**Computed maximum zone-centre phonon frequency without LO shift, mean nearest-neighbour distance and effective electron mass of selected crystals of space group P4/nmm**

The following table gives calculated maximum zone-centre phonon frequency without LO shift, mean nearest-neighbour distance and effective electron mass for 12 crystals of space group P4/nmm. The calculations used PBEsol and were carried out with Quantum ESPRESSO.

| crystal | max. phonon at Γ, no LO shift (cm⁻¹) | mean nearest-neighbour distance (Å) | electron mass (mₑ) |
|---|---|---|---|
| RbAgS | 221.04 | 2.87 | 0.18 |
| BaCdAsF | 252.35 | 2.71 | 0.24 |
| KMgSb | 268.23 | 3.13 | 0.28 |
| SrBrF | 284.73 | 2.72 | 0.50 |
| SrClF | 309.38 | 2.67 | 0.54 |
| CaIF | 330.80 | 2.65 | 0.60 |
| LaSF | 334.44 | 2.67 | 0.44 |
| CaClF | 339.44 | 2.53 | 0.63 |
| SrZnNF | 436.14 | 2.27 | 0.28 |
| NaLaSO | 478.42 | 2.55 | 0.46 |
| YClO | 520.61 | 2.49 | 0.52 |
| Na2ScH4ClO4 | 3572.39 | 1.41 | 0.49 |

A larger mean nearest-neighbour distance goes, for most of the crystals, with a lower maximum zone-centre phonon frequency without LO shift. One case that departs from this is KMgSb, whose mean nearest-neighbour distance of 3.13 Å exceeds the 2.87 Å of RbAgS, while its maximum zone-centre phonon frequency without LO shift of 268.23 cm⁻¹ is higher than the 221.04 cm⁻¹ of RbAgS. Within the table, the mean nearest-neighbour distance is largest for KMgSb, at 3.13 Å, and smallest for Na2ScH4ClO4, at 1.41 Å.